Volume per atom and density of crystals of three elements

For 10 crystals of three elements, I calculated volume per atom and density with PBE in the unnamed plane-wave code, and the table collects them. The column for mean atomic mass doesn't depend on the calculations at all, only on the formula.

| crystal | mean atomic mass (u) | volume per atom (Å³) | density (g/cm³) |
|---|---|---|---|
| TiMoGe4 (F222) | 72.4 | 15.80 | 7.606 |
| BiAsSe (P4mm) | 121.0 | 28.03 | 7.166 |
| SiBi2Te5 (P-3m1) | 135.5 | 32.77 | 6.867 |
| Zr2AlN3 (P-3m1) | 41.9 | 11.04 | 6.304 |
| HfBBr4 (P4/mmm) | 84.8 | 25.23 | 5.582 |
| Zn3CdF4 (Pm-3m) | 48.1 | 15.16 | 5.265 |
| Ti2BN (Cmcm) | 30.1 | 10.19 | 4.913 |
| WSi2C3 (Pmmm) | 46.0 | 16.83 | 4.540 |
| GaSiP (P4/nmm) | 42.9 | 16.85 | 4.230 |
| Al2GaP3 (P31m) | 36.1 | 20.89 | 2.870 |

- The largest volume per atom in the table belongs to SiBi2Te5 at 32.77 Å³, and the smallest to Ti2BN at 10.19 Å³.
- Mostly, the crystals with a higher mean atomic mass also show a larger volume per atom.
- Zn3CdF4 goes against this: its mean atomic mass is higher than that of Al2GaP3 (48.1 u against 36.1 u), yet its volume per atom is smaller, 15.16 Å³ against 20.89 Å³.